**Bulk modulus, elastic constant C11 and minimum optical phonon frequency of crystals with the half-Heusler structure**

The following table gathers 18 crystals with the half-Heusler structure, together with their bulk modulus, elastic constant C11 and minimum optical phonon frequency as calculated at the PET-OMAD-S level in UPET 0.3.1.

| crystal | bulk modulus (GPa) | C11 (GPa) | min. optical phonon at Γ (cm⁻¹) |
|---|---|---|---|
| LuHgSn | 63.71 | 69.4 | 107.0 |
| LiCdAs | 47.89 | 78.6 | 153.9 |
| LiCdP | 59.13 | 101.8 | 210.7 |
| MgCuSb | 68.30 | 104.9 | 159.7 |
| LiAlGe | 58.93 | 110.0 | 288.6 |
| LuAuSn | 90.76 | 138.5 | 126.5 |
| ScCuSn | 82.28 | 151.9 | 183.4 |
| YPtAs | 112.84 | 157.0 | 120.4 |
| MgNiAs | 105.32 | 159.3 | 182.7 |
| TiPdGe | 138.44 | 178.4 | 208.9 |
| LiCdN | 92.85 | 193.6 | 294.8 |
| HfIrSb | 163.23 | 225.1 | 155.1 |
| TiIrSb | 177.83 | 228.4 | 181.1 |
| TiNiGe | 148.93 | 249.9 | 241.3 |
| TiCoSb | 150.94 | 265.6 | 231.7 |
| LiMgN | 102.53 | 267.9 | 440.8 |
| NbRhGe | 188.82 | 270.6 | 205.8 |
| TaFeSb | 160.91 | 300.1 | 178.5 |

There is a general tendency in the table for the elastic constant C11 to increase as the bulk modulus increases. You can see an exception in HfIrSb and LiMgN: HfIrSb has the higher bulk modulus of the two, 163.23 GPa compared with 102.53 GPa, and still its elastic constant C11 (225.1 GPa) is lower than that of LiMgN (267.9 GPa). Of all the crystals here, NbRhGe has the highest bulk modulus (188.82 GPa), while LiCdAs has the lowest (47.89 GPa).